Listed are 12 films with (11-20) faces that contain ruthenium with their mean nearest-neighbour distance and surface energy, as calculated with MACE-MPA-0 in MACE.

| crystal | crystal structure | film | mean nearest-neighbour distance (Å) | surface energy (J/m²) |
|---|---|---|---|---|
| NiRu2(11-20) | P-3m1 | 6.6 Å | 2.519 | 2.54 |
| RhRu(11-20) | R-3m | 4.0 Å | 2.575 | 2.62 |
| RuBiO3(11-20) | R3c | 8.7 Å | 2.069 | 0.84 |
| Al4CuRu(11-20) | R-3m | 4.1 Å | 2.481 | 1.16 |
| PdRuSi4(11-20) | R-3m | 8.1 Å | 2.441 | 1.11 |
| ZrRuN2(11-20) | R-3m | 9.9 Å | 2.097 | 1.44 |
| NiRu(11-20) | R-3m | 5.2 Å | 2.476 | 2.48 |
| NiRuSi4(11-20) | R-3m | 7.7 Å | 2.344 | 1.22 |
| IrRu(11-20) | WC type | 5.4 Å | 2.609 | 3.18 |
| TaRu(11-20) | R-3m | 7.3 Å | 2.623 | 2.28 |
| CoNiRu(11-20) | P3m1 | 5.1 Å | 2.419 | 2.38 |
| BaRu2O6(11-20) | P-31m | 7.9 Å | 1.958 | 0.57 |

IrRu(11-20) has the highest surface energy in the table, 3.18 J/m². The lowest surface energy, 0.57 J/m², belongs to BaRu2O6(11-20). The surface energy and the mean nearest-neighbour distance largely follow each other: a higher surface energy usually comes with a larger mean nearest-neighbour distance. The trend does not hold for NiRu2(11-20) and TaRu(11-20). With 2.54 J/m² against 2.28 J/m², the surface energy of NiRu2(11-20) is higher, while its mean nearest-neighbour distance, 2.519 Å against 2.623 Å, is smaller.